## Electron affinity, ionisation energy and band gap for films with (11-20) faces

This table gives the electron affinity, ionisation energy and band gap of 9 films with (11-20) faces. Every value was computed with PBEsol using Quantum ESPRESSO 7.5.

```
crystal            crystal structure              film  electron affinity (eV)  ionisation energy (eV)  band gap (eV)
CaZrNi2Sb2(11-20)                R3m             4.3 Å                     3.2                   3.564          0.398
Si(11-20)                   P6_3/mmc  15.3 Å, H-capped                     3.7                   4.488          0.793
Tl3AsSe3(11-20)                  R3m            14.6 Å                     3.8                   4.634          0.837
Al2Ga3P5(11-20)                  R3m             3.9 Å                     3.9                   5.764          1.913
MgZnHgTe3(11-20)                P3m1             9.0 Å                     3.9                   5.323          1.438
Ge2TeSe(11-20)                   R3m             4.0 Å                     4.0                   4.608          0.567
Ga2CuAgO4(11-20)               P-6m2             4.5 Å                     4.3                   4.702          0.424
Cd2AsBr(11-20)                  P3m1             6.2 Å                     4.7                   5.092          0.367
CdO(11-20)                  wurtzite             5.4 Å                     5.0                   5.839          0.862
```

At 5.839 eV, the ionisation energy of CdO(11-20) is the highest listed. CaZrNi2Sb2(11-20) sits at the other end with 3.564 eV. Crystals with a larger electron affinity mostly have a higher ionisation energy as well, though not without exceptions. Ga2CuAgO4(11-20) and Al2Ga3P5(11-20) run against this tendency: Ga2CuAgO4(11-20) has the larger electron affinity of the two (4.3 eV against 3.9 eV), yet its ionisation energy is lower (4.702 eV against 5.764 eV).